Change in volume per atom and maximum gap near the Fermi level for a set of phosphorus-doped crystals

Below are 11 phosphorus-doped crystals with their change in volume per atom and maximum gap near the Fermi level, all calculated with PBE using VASP 6.6.1.

```
crystal    crystal structure                     defect  change in volume (%)  max. gap near the Fermi level (eV)
ZrHfTi2O8                 Pm  P-doped, cell of 24 atoms                 −5.34                                0.96
Pb2TeSe                 R-3m  P-doped, cell of 28 atoms                 −1.69                                0.54
Si5Ge                   P2/m  P-doped, cell of 24 atoms                 −0.90                                0.26
Al5SbAs4                 R3m  P-doped, cell of 30 atoms                 −0.81                                0.64
Si2GeC3                 P3m1  P-doped, cell of 24 atoms                 −0.64                                0.71
CdS              zinc blende  P-doped, cell of 32 atoms                  0.05                                0.89
ZnS              zinc blende  P-doped, cell of 32 atoms                  0.12                                1.85
LaYTa2O8                  P2  P-doped, cell of 24 atoms                  3.87                                1.24
Nb2O5                   C2/c  P-doped, cell of 28 atoms                  4.02                                1.03
Al2O3                    R-3  P-doped, cell of 40 atoms                  4.44                                2.47
Al4C3                   R-3m  P-doped, cell of 28 atoms                  4.98                                1.12
```

As a tendency, the maximum gap near the Fermi level is larger where the change in volume per atom is larger. An exception: P-doped Al5SbAs4 has a larger change in volume per atom than P-doped ZrHfTi2O8 (−0.81 % against −5.34 %), and still its maximum gap near the Fermi level of 0.64 eV is smaller than that of P-doped ZrHfTi2O8, 0.96 eV. Of these, P-doped Al2O3 has the largest maximum gap near the Fermi level (2.47 eV) and P-doped Si5Ge the smallest maximum gap near the Fermi level (0.26 eV).